# Films that contain germanium, with calculated surface energy, electron affinity and minimum direct gap

Listed below are 7 films that contain germanium together with their surface energy, electron affinity and minimum direct gap. The values come from PBEsol calculations performed in Quantum ESPRESSO 7.5.

```
crystal        crystal structure    film  surface energy (J/m²)  electron affinity (eV)  minimum direct gap (eV)
SrGeF6(110)                Fm-3m  14.9 Å                   0.54                    3.19                    4.741
Ti2GeO6(001)                  C2  11.9 Å                   1.55                    3.61                    3.462
GeSnO4(100)              P-42_1m   6.9 Å                   1.09                    6.20                    1.829
TiGeO4(100)               Pmn2_1   7.3 Å                   1.90                    4.45                    1.665
SiGeO4(010)                   Pc  15.3 Å                   1.74                    5.12                    1.650
CdGeO3(11-20)               R-3c   5.3 Å                   0.70                    5.02                    1.287
ZrGeO4(010)                 Cmmm  10.0 Å                   1.26                    6.29                    0.709
```

The minimum direct gaps range from 0.709 eV for ZrGeO4(010) to 4.741 eV for SrGeF6(110). A larger minimum direct gap usually goes with a smaller electron affinity in this table. The trend does not hold for GeSnO4(100) and CdGeO3(11-20). Although the minimum direct gap of GeSnO4(100) is larger (1.829 eV compared with 1.287 eV), its electron affinity of 6.20 eV is larger than the 5.02 eV of CdGeO3(11-20).